For 11 crystals that contain niobium, we calculated the volume per atom and density with PBE as implemented in the unnamed code. Unlike the other columns, the mean atomic mass was not calculated but taken from the formula.

```
crystal    structure  volume per atom (Å³)  density (g/cm³)  mean atomic mass (u)
Cs3Nb     Cu3Au type                 56.22              3.6                 122.9
Zr2NbC2       P6/mmm                 19.97              5.0                  59.9
NbSnSe4         Imma                 27.14              5.4                  87.9
NbMnP2      P6_3/mmc                 14.10              6.2                  52.4
Nb2PtSe5        C2/c                 24.96              6.5                  97.0
Nb2MoTe6       P-3m1                 28.75              6.7                 116.4
Nb2MoO2       I4/mmm                 13.92              7.5                  62.8
NbMn       NiAs type                 15.87              7.7                  73.9
NbAs          I4_1md                 17.72              7.9                  83.9
NbSb3     Cu3Au type                 24.07              7.9                 114.5
NbSb          P4/nmm                 20.97              8.5                 107.3
```

Cs3Nb shows the largest volume per atom, 56.22 Å³. At the other end, Nb2MoO2 has the smallest volume per atom, 13.92 Å³. Crystals with a larger volume per atom tend to have a higher mean atomic mass as well.

A departure from this pattern appears for Zr2NbC2 and NbMn. The volume per atom is larger for Zr2NbC2 (19.97 Å³) than for NbMn (15.87 Å³), yet the mean atomic mass is lower for Zr2NbC2 (59.9 u) than for NbMn (73.9 u). The same kind of deviation occurs for NbSnSe4 and NbSb3. NbSnSe4 shows the larger volume per atom of the two, 27.14 Å³ compared with 24.07 Å³. Its mean atomic mass is still lower than that of NbSb3, 87.9 u compared with 114.5 u.